Calculated change in volume per atom, maximum gap near the Fermi level and distance to the site's neighbours of point defects in crystals that contain silicon

For 10 point defects in crystals that contain silicon, the change in volume per atom, maximum gap near the Fermi level and distance to the site's neighbours were calculated with PBE, using the unnamed plane-wave code. The values are collected below.

| crystal | crystal structure | defect | change in volume (%) | max. gap near the Fermi level (eV) | mean distance to neighbours (Å) |
|---|---|---|---|---|---|
| Si7Ge8Sn | Cm | P-doped, cell of 32 atoms | -0.815 | 0.2 | 2.3593 |
| Y2Si2O7 | P2_1/m | Zr-doped, cell of 44 atoms | -0.693 | 4.5 | 2.3177 |
| RuSi | P2_13 | 3.12% Fe | -0.519 | 0.2 | 2.6682 |
| SiC | wurtzite | 4.17% P | -0.493 | 2.2 | 1.8321 |
| Si3GeO8 | P2/m | N-doped, cell of 48 atoms | 0.429 | 2.5 | 1.8265 |
| SiSn | R3m | Ge-doped, cell of 30 atoms | 0.448 | 0.2 | 2.6723 |
| In2SiGeO7 | Cm | Hg-doped, cell of 44 atoms | 1.125 | 1.8 | 2.3661 |
| SiGe | zinc blende | Bi-doped, cell of 32 atoms | 2.098 | 0.3 | 2.6819 |
| Si5GeC4 | I-4 | Sn-doped, cell of 40 atoms | 2.340 | 0.9 | 2.1823 |
| SiGeO4 | P2_1/c | Bi-doped, cell of 48 atoms | 3.924 | 1.3 | 2.1463 |

The maximum gaps near the Fermi level do not follow the changes in volume per atom in any clear way in these data. The 6 crystals that contain germanium have a mean change in volume per atom of 1.517 %, the others one of -0.314 %.